The table lists 10 point defects in crystals that contain bismuth with their maximum gap near the Fermi level, distance to the site's neighbours and change in volume per atom. I calculated all values with LDA in CP2K.

\begin{tabular}{lrrrrr}
\hline
crystal & crystal structure & defect & max. gap near the Fermi level (eV) & mean distance to neighbours (Å) & change in volume (\%) \\
\hline
SiBi4Te7 & P-3m1 & Pb-doped, cell of 48 atoms & 0.2 & 3.154 & -0.54 \\
GeBi2Sb2Te7 & P3m1 & 16.7\% Pb & 0.2 & 3.145 & -0.48 \\
BiSbTe2Se & R3m & Br-doped, cell of 30 atoms & 0.2 & 3.068 & 0.11 \\
Ge2Bi2Te5 & P-3m1 & As-doped, cell of 36 atoms & 0.4 & 2.876 & -1.93 \\
Bi3SbTe6 & R3m & 16.7\% As & 0.2 & 2.839 & -5.73 \\
Bi2Te3 & R-3m & Mn-doped, cell of 35 atoms & 0.2 & 2.806 & -2.32 \\
NaBiTe2 & R3m & 25\% Mg & 0.3 & 2.796 & -4.96 \\
BiSeI & Pnma & 12.5\% As & 1.1 & 2.782 & -0.44 \\
Ti4Bi2O11 & C2/m & Cd-doped, cell of 51 atoms & 2.1 & 2.319 & 0.09 \\
AlBiO3 & R3c & Ge-doped, cell of 40 atoms & 2.4 & 1.887 & 0.40 \\
\hline
\end{tabular}

On the whole, a larger distance to the site's neighbours mostly comes with a smaller maximum gap near the Fermi level here. As-doped Ge2Bi2Te5 and Mn-doped Bi2Te3 do not fit the tendency. With 2.876 Å against 2.806 Å, As-doped Ge2Bi2Te5 has the larger distance to the site's neighbours, while its maximum gap near the Fermi level of 0.4 eV is larger than the 0.2 eV of Mn-doped Bi2Te3.